For 7 crystals that contain nickel, net spin moment per atom, band gap on the k-point mesh and volume per atom were computed using PBE+U in VASP, and the results are collected below. A gap below 0.1 eV counts as zero. Mean atomic mass follows from the chemical formula alone and is given for comparison.

```
crystal        structure  net moment per atom (μB)  gap on the k-point mesh (eV)  mean atomic mass (u)  volume per atom (Å³)
Ca2NiAsO6           I4/m                      0.10                          0.00                 30.98                 11.16
EuCd4Ni4        P6_3/mmc                      0.78                          0.00                 92.93                 19.05
Sr3Ni10O17          C2/m                      0.12                          0.00                 37.39                 11.50
Sr5Cr3Ni2O14        C2/m                      0.17                          0.81                 38.98                 13.33
NaTlNi2O3     P2_12_12_1                      0.00                          1.30                 56.11                 13.60
Ti2Ni2O7            C2/m                      0.00                          1.33                 29.56                 12.10
NaNiSiO4      P2_12_12_1                      0.00                          1.76                 24.82                 14.24
```

Crystals with a larger band gap on the k-point mesh mostly have a smaller net spin moment per atom, though not in every case. Sr5Cr3Ni2O14 and Ca2NiAsO6 go against this: Sr5Cr3Ni2O14 has the larger band gap on the k-point mesh (0.81 eV against 0.00 eV), yet its net spin moment per atom is larger, 0.17 μB against 0.10 μB.